Films that contain cobalt and their surface energy and mean nearest-neighbour distance

MEAM calculations performed in LAMMPS 22 Jul 2025 provide the surface energy and mean nearest-neighbour distance of the 19 films that contain cobalt collected here.

| crystal | crystal structure | film | surface energy (J/m²) | mean nearest-neighbour distance (Å) |
|---|---|---|---|---|
| CoCu(10-10) | P-3m1 | 6.4 Å | 1.59 | 2.463 |
| MnFeCoNi(110) | P4mm | 4.1 Å | 1.64 | 2.418 |
| MnFe2Co(010) | Imm2 | 6.0 Å | 2.12 | 2.432 |
| CoPt(110) | P4/mmm | 7.5 Å | 2.38 | 2.592 |
| Al6Co(010) | Immm | 3.8 Å | 0.87 | 2.493 |
| Fe2CoNi(100) | Imm2 | 4.9 Å | 2.20 | 2.419 |
| CoCu2(110) | I4/mmm | 6.9 Å | 1.57 | 2.472 |
| Fe5Co2(110) | C2/m | 11.5 Å | 2.42 | 2.416 |
| FeCo3(111) | Cu3Au type | 8.0 Å | 2.12 | 2.455 |
| Co5Pd(110) | P4/mmm | 3.6 Å | 2.02 | 2.337 |
| CoNi2(100) | C2/m | 12.0 Å | 1.70 | 2.469 |
| MnCo3(110) | P4/mmm | 5.9 Å | 1.89 | 2.387 |
| Co2Cu(100) | I4/mmm | 5.1 Å | 2.04 | 2.448 |
| FeCo(001) | Imma | 4.0 Å | 2.38 | 2.418 |
| Co2Pd(110) | I4/mmm | 7.4 Å | 2.14 | 2.449 |
| Co4Pd3(100) | C2/m | 5.2 Å | 2.19 | 2.536 |
| AlCoNi(110) | half-Heusler | 7.8 Å | 1.03 | 2.384 |
| Fe2Co(100) | Fmmm | 7.1 Å | 2.39 | 2.422 |
| CoNi6(100) | C2/m | 9.9 Å | 1.89 | 2.446 |

No clear relation between surface energy and mean nearest-neighbour distance is apparent in this table. Among these crystals, Fe5Co2(110) has the highest surface energy (2.42 J/m²) and Al6Co(010) the lowest surface energy (0.87 J/m²).